**Calculated band gaps for crystals of three elements**

For 7 crystals of three elements, the band gaps given below were calculated with PBE+D4 using CP2K. Before these calculations, the crystal structures had been relaxed with PBE. Only the mean atomic mass is taken from the formula. The other values are calculated.

\begin{tabular}{lrrr}
\hline
crystal & structure & mean atomic mass (u) & band gap (eV) \\
\hline
Hg2SeS & P3m1 & 128 & 0.00 \\
HgCdSe2 & P3m1 & 118 & 0.00 \\
Ga3AsP2 & P4mm & 58 & 0.00 \\
Hg3Cl2O2 & P2\_1/c & 101 & 0.35 \\
GaInO3 & R32 & 47 & 1.33 \\
Cd3Br4F2 & I4/mmm & 77 & 1.68 \\
Li2CO3 & C2/m & 12 & 4.51 \\
\hline
\end{tabular}

Of the crystals listed, 3 contain mercury. Their mean band gap is 0.12 eV, compared with 1.88 eV for the others. The mean atomic mass and the band gap tend to move in opposite directions: a higher mean atomic mass usually means a smaller band gap. Hg3Cl2O2 and Ga3AsP2 go against this tendency: Hg3Cl2O2 has the higher mean atomic mass (101 u against 58 u), yet its band gap, 0.35 eV, is larger than that of Ga3AsP2, 0.00 eV.